# Computed surface energy, minimum direct gap and electron affinity of films with (10-10) faces

The data cover 10 films with (10-10) faces. Their surface energy, minimum direct gap and electron affinity were computed in the unnamed code at the r2SCAN level.

| crystal | crystal structure | film | surface energy (J/m²) | minimum direct gap (eV) | electron affinity (eV) |
|---|---|---|---|---|---|
| InN(10-10) | wurtzite | 15.3 Å | 1.4 | 0.29 | 4.939 |
| Ga2InP3(10-10) | P6_3mc | 10.2 Å | 0.7 | 1.35 | 3.905 |
| CsIBr2(10-10) | R-3m | 7.4 Å | 0.1 | 2.12 | 4.055 |
| H4NF(10-10) | P6_3mc | 11.3 Å | 0.2 | 6.47 | 0.697 |
| ZnHgS2(10-10) | P6_3mc | 6.8 Å | 0.3 | 1.29 | 4.448 |
| MgZnO2(10-10) | R-3m | 3.5 Å | 1.7 | 1.98 | 3.632 |
| Sc2InN3(10-10) | P-3m1 | 8.4 Å | 3.0 | 0.47 | 3.318 |
| ZnO(10-10) | wurtzite | 11.4 Å | 1.1 | 1.29 | 4.583 |
| AlN(10-10) | wurtzite | 13.6 Å | 2.4 | 3.35 | 2.566 |
| GaP(10-10) | wurtzite | 13.3 Å | 0.8 | 1.78 | 3.840 |

Among these crystals, the minimum direct gap is largest for H4NF(10-10) (6.47 eV). It is smallest for InN(10-10) (0.29 eV). Crystals with a larger electron affinity mostly have a smaller minimum direct gap. This is a tendency, and exceptions occur. CsIBr2(10-10) and Sc2InN3(10-10) go against this tendency. CsIBr2(10-10) has the larger electron affinity of the two (4.055 eV against 3.318 eV). Yet its minimum direct gap is larger (2.12 eV against 0.47 eV). The 3 crystals that contain indium have a mean minimum direct gap of 0.70 eV. The other crystals have a mean of 2.61 eV.